### Calculated bulk modulus and lattice parameter a of crystals of space group P4/nmm that contain antimony

The table lists the bulk modulus and lattice parameter a of 10 crystals of space group P4/nmm that contain antimony, calculated with PET-OMat-S in UPET.

| crystal | bulk modulus (GPa) | a (Å) |
|---|---|---|
| NaPbSb | 21.3 | 5.11 |
| NaCdSb | 24.8 | 4.69 |
| NaHgSb | 22.9 | 4.85 |
| LaAgSb2 | 58.3 | 4.44 |
| KMgSb | 21.9 | 4.85 |
| YMgBiSb | 45.3 | 4.48 |
| MnFeSb | 86.4 | 4.02 |
| LiMgSb | 40.6 | 4.25 |
| LiBeSb | 38.0 | 4.06 |
| NaMgSb | 26.6 | 4.67 |

Where the bulk modulus was higher, the lattice parameter a was usually smaller. An exception appeared between LaAgSb2 and LiBeSb. The bulk modulus was 58.3 GPa for LaAgSb2 and 38.0 GPa for LiBeSb, but the lattice parameter a was 4.44 Å and 4.06 Å, so the lattice parameter a of LaAgSb2 was larger. The 4 crystals that contain sodium had a mean bulk modulus of 23.9 GPa. The others had a mean of 48.4 GPa. The bulk modulus was highest for MnFeSb, with 86.4 GPa, and lowest for NaPbSb, with 21.3 GPa. The series LiMgSb 40.6 GPa, NaMgSb 26.6 GPa, KMgSb 21.9 GPa differed in one element only, taken down a group, and the bulk modulus dropped at each step.